**The lattice parameter a and density of crystals with the fluorite structure**

Calculations with PW91 in VASP gave the lattice parameter a and density of 8 crystals with the fluorite structure, which are collected in the table below. Unlike the other columns, the mean atomic mass was taken from the formula rather than calculated.

```
crystal  a (Å)  density (g/cm³)  mean atomic mass (u)
CoSi2     5.37            4.950                 38.37
RuSi2     5.69            5.680                 52.41
TiSi2     5.95            3.278                 34.68
TiS2      5.99            3.457                 37.33
HfS2      6.22            6.690                 80.87
ZrS2      6.26            4.198                 51.78
PtSn2     6.56           10.170                144.17
AgSn2     6.81            7.264                115.10
```

The lattice parameter a and the mean atomic mass generally rose together: a larger lattice parameter a mostly went with a higher mean atomic mass. Compared with CoSi2, TiSi2 had a larger lattice parameter a, 5.95 Å against 5.37 Å, and yet a lower mean atomic mass, 34.68 u against 38.37 u, contrary to the tendency.

With PW91, calculated volumes generally exceed measured ones by a small amount, so the densities come out somewhat low.